### Crystals that contain boron compared by density, formation energy and mean nearest-neighbour distance

The density, formation energy and mean nearest-neighbour distance listed here for 9 crystals that contain boron are calculated values (PBEsol, the unnamed code). The mean atomic mass is not a calculated result but follows from the formula.

| crystal | density (g/cm³) | formation energy (eV/atom) | mean nearest-neighbour distance (Å) | mean atomic mass (u) |
|---|---|---|---|---|
| Al2B4Sb2PN3 (Pm) | 4.2 | −0.173 | 1.7705 | 34.48 |
| In2BSb2As (Imm2) | 5.9 | 0.212 | 2.3923 | 93.15 |
| Al2In2BAs5 (R3m) | 4.8 | −0.067 | 2.3806 | 66.90 |
| Mg2NiIr5B2 (P4/mbm) | 14.5 | −0.362 | 2.2760 | 109.00 |
| CrB (Cmcm) | 6.4 | −0.578 | 1.9528 | 31.40 |
| FeNi3B4 (Amm2) | 7.3 | −0.346 | 1.9426 | 34.40 |
| Ca2LiMg2B3N6 (Fmmm) | 2.7 | −1.021 | 1.6971 | 18.01 |
| Sc4InBAs6 (P3m1) | 4.4 | −0.443 | 2.5037 | 62.92 |
| La2BC3 (Amm2) | 5.2 | 0.009 | 1.7746 | 54.11 |

Crystals with a higher mean atomic mass tend to have a larger mean nearest-neighbour distance. An exception: Mg2NiIr5B2 has a higher mean atomic mass than Sc4InBAs6 (109.00 u against 62.92 u), yet its mean nearest-neighbour distance is smaller (2.2760 Å against 2.5037 Å). The same deviation occurs for Al2B4Sb2PN3 and CrB. With 34.48 u against 31.40 u, Al2B4Sb2PN3 has the higher mean atomic mass, yet its mean nearest-neighbour distance of 1.7705 Å is smaller than the 1.9528 Å of CrB. The largest mean nearest-neighbour distance belongs to Sc4InBAs6, at 2.5037 Å, and the smallest mean nearest-neighbour distance to Ca2LiMg2B3N6, at 1.6971 Å.